# Calculated formation energy, density and volume per atom of crystals of two elements

The following table contains the formation energy, density and volume per atom of 9 crystals of two elements. These values were obtained by calculation with RPBE, run in VASP. The column of mean atomic mass followed from the formula alone and was not part of the calculated results.

\begin{tabular}{lrrrrr}
\hline
crystal & structure & formation energy (eV/atom) & mean atomic mass (u) & density (g/cm³) & volume per atom (Å³) \\
\hline
Si2B13 & R-3m & 0.25 & 13.1 & 2.37 & 9.206 \\
MoN & NiAs type & -0.24 & 55.0 & 8.94 & 10.215 \\
WO2 & rutile & -1.67 & 71.9 & 10.45 & 11.434 \\
AlCo & P4/nmm & -0.25 & 43.0 & 5.56 & 12.836 \\
TaSi2 & I4/mmm & -0.37 & 79.0 & 8.78 & 14.945 \\
NbW7 & C2/m & -0.03 & 172.5 & 17.48 & 16.384 \\
AgW & Cmmm & 0.68 & 145.9 & 14.07 & 17.217 \\
Hf2Cd & I4/mmm & -0.07 & 156.5 & 11.48 & 22.632 \\
CdTe & rock salt & -0.29 & 120.0 & 6.64 & 30.026 \\
\hline
\end{tabular}

A higher density was usually found in the crystals whose mean atomic mass was higher. One exception was CdTe, whose mean atomic mass of 120.0 u was higher than the 55.0 u of MoN, while its density, 6.64 g/cm³, was lower than that of MoN, 8.94 g/cm³. The lower density of CdTe compared with MoN came from packing, not mass. Its atoms took up more room (30.026 Å³ against 10.215 Å³), while their mean mass was in fact the higher. No crystal in the table exceeded NbW7 in density (17.48 g/cm³), and none fell below Si2B13 (2.37 g/cm³). The 3 crystals that contain tungsten had a mean density of 14.00 g/cm³, compared with 7.29 g/cm³ for the others.